**Band gaps for a set of crystals of space group P2 that contain oxygen**

This table holds calculated band gaps for 9 crystals of space group P2 that contain oxygen. The calculations used LDA and were run in GPAW. Before these calculations, all structures had been relaxed with r2SCAN. Mean atomic mass comes from the chemical formula, not from the calculations.

```
crystal	band gap (eV)	mean atomic mass (u)
Hf3SnO8	3.467	65.2
LaLuTaNbO8	3.486	59.6
La2TaNbO8	3.458	56.6
HfSn3O8	2.236	55.2
Y2TaNbO8	3.535	48.3
YScTaNbO8	3.636	44.6
Sc2TaNbO8	3.644	41.0
ZrSiGeO6	4.412	32.0
TiSiGeO6	4.192	27.2
```

The largest band gap is found for ZrSiGeO6, with 4.412 eV. The smallest is found for HfSn3O8, with 2.236 eV. Where the band gap is larger, the mean atomic mass is mostly lower. The tendency does not hold for Hf3SnO8 and HfSn3O8. Here Hf3SnO8 has the larger band gap, 3.467 eV against 2.236 eV, but a higher mean atomic mass, 65.2 u against 55.2 u. The band gap drops at each step down the group in the series Sc2TaNbO8 3.644 eV, Y2TaNbO8 3.535 eV, La2TaNbO8 3.458 eV.